**A table of density and volume per atom for crystals that contain selenium**

This table gives calculated values of density and volume per atom for 16 crystals that contain selenium. The calculations were done with MACE-MPA-0+D3(BJ) in MACE. The mean atomic mass is fixed by the formula alone, so it does not depend on the calculations.

| crystal | density (g/cm³) | volume per atom (Å³) | mean atomic mass (u) |
|---|---|---|---|
| Al2SeS (P6_3mc) | 2.94 | 23.3 | 41.2 |
| KLiSe2 (P6_3/mmc) | 3.36 | 25.2 | 51.0 |
| MgPSe3 (R-3) | 4.06 | 23.9 | 58.4 |
| K2NaNb3Se9 (P3m1) | 4.58 | 26.4 | 72.7 |
| Cu2Se (Pn-3m) | 5.01 | 22.8 | 68.7 |
| AgSbP2Se6 (C2) | 5.05 | 25.2 | 76.5 |
| ScSbTeSe2 (R3m) | 5.72 | 26.2 | 90.5 |
| NaLiTaNbSe6 (R3) | 5.73 | 22.6 | 77.8 |
| Cd4HgSe5 (P3m1) | 5.96 | 29.1 | 104.5 |
| ZrHfSe4 (P-4m2) | 7.01 | 23.1 | 97.6 |
| Hg3AsSe4I (P6_3mc) | 7.06 | 29.3 | 124.4 |
| Bi2Sb2Te3Se3 (R3m) | 7.06 | 30.1 | 128.1 |
| WMoSe4 (C2/m) | 8.00 | 20.6 | 99.3 |
| NbAu3Se4 (P-43m) | 8.00 | 25.9 | 125.0 |
| Cu2Bi2SeSO2 (P4mm) | 8.73 | 16.4 | 86.0 |
| W2Te3Se (P3m1) | 9.80 | 23.4 | 138.2 |

The density and the mean atomic mass tend to rise together in this table, although not without exception. Compare Cu2Bi2SeSO2 with Cd4HgSe5. Although Cu2Bi2SeSO2 has the higher density of the two (8.73 g/cm³ and 5.96 g/cm³), its mean atomic mass of 86.0 u is lower than the 104.5 u of Cd4HgSe5. Although the atoms in Cd4HgSe5 are heavier than those in Cu2Bi2SeSO2, Cd4HgSe5 is less dense. This is because each atom has more room, 29.1 Å³ compared with 16.4 Å³, and density is mean atomic mass divided by volume per atom. Of the crystals in the table, W2Te3Se has the highest density, at 9.80 g/cm³, and Al2SeS has the lowest, at 2.94 g/cm³. Averaged over the 3 crystals that contain tellurium, the density is 7.53 g/cm³, compared with 5.81 g/cm³ for the remaining crystals. Whether every one of these crystals can be made is not something these calculations reveal, and some exist only on paper.